Table of c-axis lattice thermal conductivity at 300 K, elastic constant C12, Poisson's ratio and static permittivity for crystals of space group P-3m1 that contain sulfur

The following table contains calculated c-axis lattice thermal conductivity at 300 K, elastic constant C12, Poisson's ratio and static permittivity for 6 crystals of space group P-3m1 that contain sulfur. The calculations were done with PBEsol in VASP.

```
crystal,c-axis lattice thermal conductivity at 300 K (W/(m K)),C12 (GPa),Poisson's ratio,static relative permittivity
Hf2SN2,8.3,161.8,0.290,22.62
La2SO2,9.1,81.8,0.287,16.27
KIrS2,3.5,59.3,0.273,10.67
Y2SO2,12.1,95.2,0.269,13.66
Ba3SeS2,4.4,24.8,0.264,14.44
Ca2MgS3,11.8,38.6,0.237,12.78
```

The elastic constant C12 ranges from 24.8 GPa for Ba3SeS2 to 161.8 GPa for Hf2SN2. Looking at the elastic constants C12 and Poisson's ratios together, a higher elastic constant C12 is mostly accompanied by a higher Poisson's ratio. This does not hold for Y2SO2 and La2SO2. Although the elastic constant C12 of Y2SO2 is higher (95.2 GPa compared with 81.8 GPa), its Poisson's ratio of 0.269 is lower than the 0.287 of La2SO2.